### Computed net spin moments per atom of crystals of space group P4mm that contain arsenic

The net spin moments per atom in the following table are calculated values. They were obtained with LDA in CP2K 2026.2 for 6 crystals of space group P4mm that contain arsenic. The crystal structures were relaxed beforehand with PBEsol, a different method from the one used for these calculations. The mean atomic mass follows from the formula of each crystal, so it is not a calculated result.

| crystal | mean atomic mass (u) | net moment per atom (μB) |
|---|---|---|
| Mn2Zn2SbAs | 72.89 | 0.04 |
| Mn2Cu2SbAs | 72.27 | 1.24 |
| Mn3CuAs2 | 63.03 | 1.17 |
| Na2Mn2SbAs | 58.76 | 0.00 |
| Cr2Cu2AsP | 56.16 | 0.03 |
| Na4Mn4As3P | 47.29 | 0.00 |

On the whole, the mean atomic mass rises with the net spin moment per atom: where the net spin moment per atom is larger, the mean atomic mass is mostly higher too. Not every pair fits. Take Mn2Cu2SbAs (net spin moment per atom 1.24 μB, mean atomic mass 72.27 u) and Mn2Zn2SbAs (net spin moment per atom 0.04 μB, mean atomic mass 72.89 u): Mn2Cu2SbAs has the larger net spin moment per atom, yet its mean atomic mass is lower. The 3 crystals that contain copper have a mean net spin moment per atom of 0.81 μB, the others one of 0.01 μB.